**Calculated maximum shift of a host atom and outward shift of the neighbours of germanium vacancies**

The table below lists the maximum shift of a host atom and outward shift of the neighbours of 7 germanium vacancies, all calculated with PBE in the unnamed plane-wave code.

```
crystal    crystal structure                                                                              defect  max. shift of a host atom (Å)  mean outward shift of neighbours (Å)
Ge2SiN4                   Cc                                          Ge vacancy (site 2 of 2), cell of 27 atoms                           0.17                                  0.06
Si3GeO8                 P2/m                                                        Ge vacancy, cell of 71 atoms                           0.18                                  0.04
Si4GeC3                P-43m                                                        Ge vacancy, cell of 63 atoms                           0.08                                 −0.08
Si4Ge3Sn                P3m1                                          Ge vacancy (site 2 of 3), cell of 31 atoms                           0.20                                 −0.14
SiGe3                   R-3m  Ge vacancy (site 2 of 3), +1% biaxial strain in the (0001) plane, cell of 31 atoms                           0.28                                 −0.15
GaAuGeTe4                I-4                                                        Ge vacancy, cell of 34 atoms                           0.18                                 −0.18
GeSn3                  P-4m2               Ge vacancy, −1.6% biaxial strain in the (001) plane, cell of 31 atoms                           0.53                                 −0.51
```

At one end of the range stands the Ge vacancy in Ge2SiN4, whose outward shift of the neighbours of 0.06 Å is the largest in the table, and at the other end the Ge vacancy in GeSn3, with −0.51 Å. In general, a larger outward shift of the neighbours goes along with a smaller maximum shift of a host atom in this set. This is not without exceptions. The Ge vacancy in Si4Ge3Sn, whose outward shift of the neighbours of −0.14 Å is larger than that of the Ge vacancy in GaAuGeTe4 (−0.18 Å), has a maximum shift of a host atom of 0.20 Å, which is larger than the 0.18 Å of the Ge vacancy in GaAuGeTe4.